# Sheets that contain selenium: layer spacing, mean nearest-neighbour distance and interlayer binding energy

The numbers in this table are calculated, not measured: layer spacing, mean nearest-neighbour distance and interlayer binding energy for 11 sheets that contain selenium, from rev-vdW-DF2 runs in Quantum ESPRESSO.

```
crystal,form,layer spacing (Å),mean nearest-neighbour distance (Å),binding energy of the two layers (J/m²)
PbSe,"turned 180°, Pb over a hollow",4.407,2.82,0.27
GeSe,"parallel, Ge over Ge",4.618,2.55,0.24
MoSe2,"turned 180°, Se over Mo",6.567,2.54,0.34
HfSeS,"turned 180°, Se over S",6.589,2.59,0.20
MoTeSe,"parallel, Te over a hollow",6.784,2.61,0.35
SnSeS,"turned 180°, Se over S",6.855,2.64,0.16
WSe2,"parallel, Se over Se",7.202,2.54,0.21
HgGeSe2,"turned 180°, Se over a hollow",7.489,2.62,0.37
GaSe,"turned 180°, Se over a hollow",8.005,2.47,0.24
In2SeS,"parallel, S over In",8.273,2.61,0.25
GaInSe2,"parallel, Se over Se",8.944,2.58,0.16
```

GaInSe2 comes out with the largest layer spacing, 8.944 Å. The smallest layer spacing belongs to PbSe, at 4.407 Å. In this table, interlayer binding energy and layer spacing don't show any clear relation.